### Calculated surface energy and electron affinity of films that contain tellurium

This table collects calculated surface energy and electron affinity for 10 films that contain tellurium. All values come from r2SCAN calculations carried out in VASP.

```
crystal            crystal structure    film  surface energy (J/m²)  electron affinity (eV)
K2Te(111)               antifluorite  19.0 Å                   0.16                   1.107
Cs2Te3(110)                   Cmc2_1  13.7 Å                   0.15                   3.071
MgZn4Te5(11-20)                  R3m   8.7 Å                   0.32                   3.140
MgZnTe2(11-20)                   R3m   8.8 Å                   0.33                   3.180
Zn4HgTe5(11-20)                  R3m   4.4 Å                   0.21                   3.289
MgHg2Te3(100)                  I-4m2   6.9 Å                   0.24                   3.977
Ag2Te(001)                    P2_1/c  11.4 Å                   0.42                   4.156
Cu2SnTe3(100)                   Imm2   4.3 Å                   0.31                   4.209
Ge2SnTe2Se(11-20)               P3m1   6.3 Å                   0.36                   4.253
NiTeSe(11-20)                   P3m1   3.7 Å                   0.38                   4.555
```

At one end of the range stands NiTeSe(11-20), with an electron affinity of 4.555 eV. At the other stands K2Te(111), with 1.107 eV. Crystals with a larger electron affinity tend to have a higher surface energy as well, although the relation is not strict. Compared with MgZn4Te5(11-20), Zn4HgTe5(11-20) has the larger electron affinity (3.289 eV against 3.140 eV) and yet the lower surface energy (0.21 J/m² against 0.32 J/m²).